This table collects calculated lattice parameters a for 6 crystals with the cubic perovskite structure, obtained with LDA in VASP 6.6.1. The mean atomic mass is not a calculated result but follows from the formula.

```
crystal	a (Å)	mean atomic mass (u)
KZnF3	3.98	32.3
SrIrO3	3.93	65.6
CsCdCl3	5.12	70.3
SrIrS3	4.67	75.2
SrIrSe3	4.91	103.4
SrIrTe3	5.25	132.5
```

The largest lattice parameter a in the table belongs to SrIrTe3 (5.25 Å), the smallest to SrIrO3 (3.93 Å). In this table, mean atomic mass and lattice parameter a tend to rise together. SrIrO3 has a higher mean atomic mass than KZnF3 (65.6 u against 32.3 u), yet its lattice parameter a is smaller: 3.93 Å against 3.98 Å. Down one group, with everything else unchanged, the lattice parameter a rises throughout: SrIrO3 3.93 Å, SrIrS3 4.67 Å, SrIrSe3 4.91 Å, SrIrTe3 5.25 Å.